## Calculation record: surface energy and mean nearest-neighbour distance of films with (110) faces

This table contains 14 films with (110) faces. For each, the surface energy and mean nearest-neighbour distance were calculated with SevenNet-0 in SevenNet 0.13.0.

| crystal | crystal structure | film | surface energy (J/m²) | mean nearest-neighbour distance (Å) |
|---|---|---|---|---|
| YN(110) | rock salt | 8.7 Å | 2.0 | 2.3436 |
| FeHgPt2(110) | P4/mmm | 4.1 Å | 0.8 | 2.6021 |
| FeCo(110) | CsCl type | 7.9 Å | 2.0 | 2.4283 |
| SrCu2Sb2(110) | P4/nmm | 9.0 Å | 0.4 | 2.7174 |
| NiIrSi2(110) | Pmm2 | 6.7 Å | 0.8 | 2.3715 |
| MnGaCo2(110) | Heusler | 6.0 Å | 1.8 | 2.4363 |
| Nb(110) | bcc | 9.3 Å | 2.4 | 2.7753 |
| Cs2PtBr6(110) | Fm-3m | 3.8 Å | 0.1 | 2.7753 |
| YVRu2(110) | P4/mmm | 8.7 Å | 1.3 | 2.5344 |
| Al4Co3Ru(110) | P4/mmm | 10.1 Å | 2.2 | 2.4467 |
| GdYN2(110) | P4/mmm | 4.9 Å | 0.8 | 2.3315 |
| VMn2Al(110) | Heusler | 4.1 Å | 2.4 | 2.4455 |
| PdRh(110) | P4/mmm | 9.6 Å | 1.4 | 2.6526 |
| ZnGeP2(110) | I-42d | 5.8 Å | 0.6 | 2.3293 |

The table shows no clear relation between the surface energy and the mean nearest-neighbour distance.